# Defect formation energy, maximum shift of a host atom and outward shift of the neighbours of oxygen vacancies

Using SevenNet 0.13.0 with SevenNet-l3i5, we computed the defect formation energy, maximum shift of a host atom and outward shift of the neighbours of 14 oxygen vacancies. The table gives the values.

| crystal | crystal structure | defect | defect formation energy (eV) | max. shift of a host atom (Å) | mean outward shift of neighbours (Å) |
|---|---|---|---|---|---|
| MgGa4CdO8 | F-43m | O vacancy (next to 1 Cd and 3 Ga), cell of 27 atoms | 4.1 | 0.723 | -0.153 |
| AgO | P4_2/mmc | O vacancy, cell of 31 atoms | 0.5 | 0.161 | -0.155 |
| Zn5CdO6 | R3 | O vacancy (site 2 of 4), cell of 23 atoms | 3.4 | 0.465 | -0.198 |
| MgCdSn2O6 | Cm | O vacancy (site 2 of 6), cell of 29 atoms | 3.7 | 0.841 | -0.264 |
| Ti3NbO8 | Cmmm | O vacancy (site 2 of 3), cell of 23 atoms | 5.1 | 0.311 | 0.242 |
| GeSn3O8 | Immm | O vacancy (site 1 of 3), cell of 23 atoms | 4.0 | 0.667 | 0.004 |
| SrGe2PbO6 | P4/mmm | O vacancy (site 1 of 2), cell of 29 atoms | 3.2 | 0.434 | -0.050 |
| SiGeN2O | Cm | O vacancy, −1.5% biaxial strain in the (001) plane, cell of 34 atoms | 4.3 | 0.455 | -0.293 |
| ZnO | zinc blende | O vacancy, cell of 31 atoms | 1.1 | 0.205 | -0.205 |
| MgCd4O5 | Immm | O vacancy (site 1 of 3), cell of 29 atoms | 2.8 | 0.147 | -0.110 |
| BaSr7Ti8O24 | Pm-3m | O vacancy (site 2 of 2), cell of 39 atoms | 4.9 | 0.181 | 0.101 |
| AlInO3 | R32 | O vacancy (4-fold site), cell of 39 atoms | 3.6 | 0.399 | -0.086 |
| SnSiO4 | P2_1 | O vacancy (site 3 of 4), cell of 23 atoms | 3.4 | 0.572 | 0.026 |
| SiGeSn2O8 | Immm | O vacancy (next to 1 Ge and 2 Sn), cell of 23 atoms | 4.0 | 0.099 | -0.096 |

We found no clear connection between the maximum shift of a host atom and the defect formation energy of these crystals. The mean maximum shift of a host atom was 0.570 Å among the 3 crystals that contain magnesium and 0.359 Å among the rest. At the top of the range for maximum shift of a host atom was the O vacancy in MgCdSn2O6 with 0.841 Å. At the bottom was the O vacancy in SiGeSn2O8 with 0.099 Å. Each defect was neutral, and atoms were exchanged with the pure elements in computing its energy.